Crystals of four elements: calculated maximum zone-centre phonon frequency without LO shift, elastic constant C13 and shear modulus

Below are 14 crystals of four elements. For each one, MACE calculations at the MACE-MPA-0 level give the maximum zone-centre phonon frequency without LO shift, elastic constant C13 and shear modulus shown.

\begin{tabular}{lrrr}
\hline
crystal & max. phonon at Γ, no LO shift (cm⁻¹) & C13 (GPa) & shear modulus (GPa) \\
\hline
BaCoPtAs2 (I-4m2) & 188.5 & 45.20 & 22.83 \\
LiGdSO (P4/nmm) & 544.9 & 38.69 & 30.48 \\
Sr2TiCrO6 (P4/mmm) & 597.1 & 102.57 & 87.97 \\
SrNbAsO6 (P312) & 702.6 & 44.89 & 40.10 \\
ScFe2BiO6 (R3) & 569.0 & 80.87 & 54.26 \\
AlGa4As4P (I-4m2) & 344.0 & 56.26 & 36.91 \\
Cu3Au3Sn5Sb (P3m1) & 200.8 & 51.51 & 17.32 \\
Sc2GaInS6 (R3) & 318.6 & 53.90 & 27.51 \\
AlGa2SbAs2 (I-4m2) & 326.8 & 48.31 & 29.12 \\
Nb2NiRuSi2 (R-3m) & 255.4 & 108.28 & 41.06 \\
La3Ti2AlO9 (P4/mmm) & 659.7 & 138.13 & 92.00 \\
TaSi2BiO8 (I-4m2) & 995.9 & 136.37 & 68.18 \\
TiTa6SiC4 (P-6m2) & 591.3 & 194.70 & 102.25 \\
InAg5SbO6 (P312) & 522.2 & 83.88 & 28.03 \\
\hline
\end{tabular}

- As the shear modulus rises, the maximum zone-centre phonon frequency without LO shift tends to rise too.
- Nb2NiRuSi2 does not fit this tendency: its shear modulus is higher than that of InAg5SbO6 (41.06 GPa against 28.03 GPa), yet its maximum zone-centre phonon frequency without LO shift is lower, 255.4 cm⁻¹ against 522.2 cm⁻¹.
- You find a further exception in TiTa6SiC4 and SrNbAsO6. Although TiTa6SiC4 has the higher shear modulus, 102.25 GPa compared with 40.10 GPa for SrNbAsO6, its maximum zone-centre phonon frequency without LO shift of 591.3 cm⁻¹ is lower than the 702.6 cm⁻¹ of SrNbAsO6.
- If you average the maximum zone-centre phonon frequency without LO shift over the 7 crystals that contain oxygen, you get 655.9 cm⁻¹. For the remaining crystals you get 317.9 cm⁻¹.